Listed below are 10 crystals of space group Cmmm with their mean nearest-neighbour distance, density and maximum zone-centre phonon frequency without LO shift. All values were calculated with PET-OMat-S, using UPET.

\begin{tabular}{lrrr}
\hline
crystal & mean nearest-neighbour distance (Å) & density (g/cm³) & max. phonon at Γ, no LO shift (cm⁻¹) \\
\hline
Si3GeO8 & 1.7896 & 4.66 & 873 \\
TiSnSe4 & 2.5845 & 5.18 & 246 \\
AlSbSe2O2 & 2.1452 & 5.35 & 749 \\
HfSi3O8 & 1.8240 & 5.89 & 890 \\
La3Al2FeO9 & 2.0576 & 6.63 & 733 \\
YFe2ReSi2 & 2.4983 & 8.21 & 448 \\
ZrHf7Si8 & 2.7066 & 9.10 & 342 \\
Cu3Ru & 2.4776 & 9.72 & 260 \\
Ir3RuO8 & 1.9705 & 10.25 & 729 \\
TaW4Mo3 & 2.7413 & 15.38 & 233 \\
\hline
\end{tabular}

Crystals with a higher maximum zone-centre phonon frequency without LO shift mostly have a smaller mean nearest-neighbour distance. Not every pair follows the tendency. AlSbSe2O2 has a higher maximum zone-centre phonon frequency without LO shift than Ir3RuO8 (749 cm⁻¹ and 729 cm⁻¹), but its mean nearest-neighbour distance is larger (2.1452 Å and 1.9705 Å). Of the crystals listed, TaW4Mo3 has the largest mean nearest-neighbour distance (2.7413 Å). The smallest belongs to Si3GeO8 (1.7896 Å).

Calculations of this kind do not show whether all of these crystals can be made. Some exist only on paper.